# Crystals that contain chlorine: calculated elastic constant C44 and minimum optical phonon frequency

The table lists the elastic constant C44 and minimum optical phonon frequency of 14 crystals that contain chlorine, as calculated at the MACE-MPA-0 level with MACE.

```
crystal            structure  C44 (GPa)  min. optical phonon at Γ (cm⁻¹)
Li6HgCl8               Fm-3m      21.61                            56.04
Rb6IClO2              P4/mmm       9.62                            30.47
CsBa2AsCl2             P-6m2      10.56                            32.74
Y2Ni3AsCl                R3m      11.20                            59.06
CsCdCl3     cubic perovskite      12.40                            46.17
Tl3ICl2                P-6m2       6.42                            18.72
Cs2SnPbCl6            P4/mmm       6.91                           -84.67
Ag6IClO2              P4/mmm       7.63                            23.40
Li6MgCl8               Fm-3m      22.08                            96.40
ZnGeCl6                  R-3      10.30                            49.00
MgZr2P3Cl             P4/mmm      35.38                            57.20
K3PCl6                 Fm-3m       1.41                           -62.85
In2ICl                P4/mmm       2.76                           -60.56
La3YCl4O4               I4mm       6.02                            48.83
```

The extremes of the elastic constant C44 are given by MgZr2P3Cl with 35.38 GPa at the upper end and by K3PCl6 with 1.41 GPa at the lower end. Where the elastic constant C44 is higher, the minimum optical phonon frequency is mostly higher too. Not every pair fits. For Rb6IClO2 the elastic constant C44 is 9.62 GPa and the minimum optical phonon frequency is 30.47 cm⁻¹. For La3YCl4O4 they are 6.02 GPa and 48.83 cm⁻¹. The minimum optical phonon frequency of Rb6IClO2 is lower, although its elastic constant C44 is higher. Any negative frequency in the table is to be read as an imaginary frequency. It is taken to show that the structure, in this form, is not stable.